Listed below are 10 carbon vacancies with their defect formation energy and density of states near the Fermi level, all calculated with PBEsol using VASP 6.6.1.

```
crystal   crystal structure                                      defect  defect formation energy (eV)  DOS within 0.4 eV of the Fermi level (states/eV per atom)
Si3Ge2C               I-4m2                 C vacancy, cell of 29 atoms                           0.2                                                       0.22
TaSiC2               P6_3mc   C vacancy (4-fold site), cell of 31 atoms                           0.6                                                       0.31
Ti2CN                  C2/m                 C vacancy, cell of 31 atoms                           0.7                                                       0.31
ZrNbCN               P4/mmm                 C vacancy, cell of 31 atoms                           0.2                                                       0.37
Ti3W3C5                  Cm   C vacancy (site 2 of 3), cell of 32 atoms                           1.0                                                       0.37
YNi2B2C              I4/mmm                 C vacancy, cell of 29 atoms                           0.8                                                       0.41
TiTaAlC               P-3m1  C vacancy (next to 6 Ta), cell of 31 atoms                           2.7                                                       0.41
TaC               NiAs type                 C vacancy, cell of 35 atoms                           1.3                                                       0.48
Zr4Al2CO              P-3m1                 C vacancy, cell of 31 atoms                           3.0                                                       0.55
Ti2C                  Fd-3m                 C vacancy, cell of 23 atoms                           3.1                                                       0.72
```

Crystals with a higher density of states near the Fermi level tend to have a higher defect formation energy. An exception appears when the C vacancy in ZrNbCN is compared with the C vacancy in Ti2CN. With a density of states near the Fermi level of 0.37 states/eV per atom against 0.31 states/eV per atom, the C vacancy in ZrNbCN has the higher density of states near the Fermi level, while its defect formation energy (0.2 eV) is lower than that of the C vacancy in Ti2CN (0.7 eV). Only neutral defects are included. Atoms added or removed are exchanged with the pure elements.